**Crystals that contain aluminium and their mean nearest-neighbour distance and density of states near the Fermi level**

In this section I turn to 10 crystals that contain aluminium. Their mean nearest-neighbour distance and density of states near the Fermi level, as listed below, come from calculations with PBEsol that I carried out in VASP.

\begin{tabular}{lrr}
\hline
crystal & mean nearest-neighbour distance (Å) & DOS within 0.2 eV of the Fermi level (states/eV per atom) \\
\hline
ZnAl2SnO6 (P-6m2) & 1.95 & 0.091 \\
Al2B3SbN4 (Cm) & 1.67 & 0.136 \\
TiAlSb2O6 (Pmm2) & 1.91 & 0.199 \\
Be2AlGaIr4 (R-3m) & 2.49 & 0.270 \\
Al2Si (P6\_222) & 2.72 & 0.412 \\
Al3Si2 (Immm) & 2.64 & 0.417 \\
Zr3Al3Cu2Pt (P-62m) & 2.60 & 0.510 \\
HfAlTlAs2 (P-4m2) & 2.72 & 0.681 \\
YAlPd (P-62m) & 2.75 & 0.683 \\
Ta4Al3Ru (Im-3m) & 2.75 & 0.925 \\
\hline
\end{tabular}

There is a tendency, though not a strict one, for the mean nearest-neighbour distance to increase with the density of states near the Fermi level. A counterexample: Zr3Al3Cu2Pt (density of states near the Fermi level 0.510 states/eV per atom, mean nearest-neighbour distance 2.60 Å) and Al2Si (density of states near the Fermi level 0.412 states/eV per atom, mean nearest-neighbour distance 2.72 Å). The density of states near the Fermi level of Zr3Al3Cu2Pt is higher, yet its mean nearest-neighbour distance is smaller.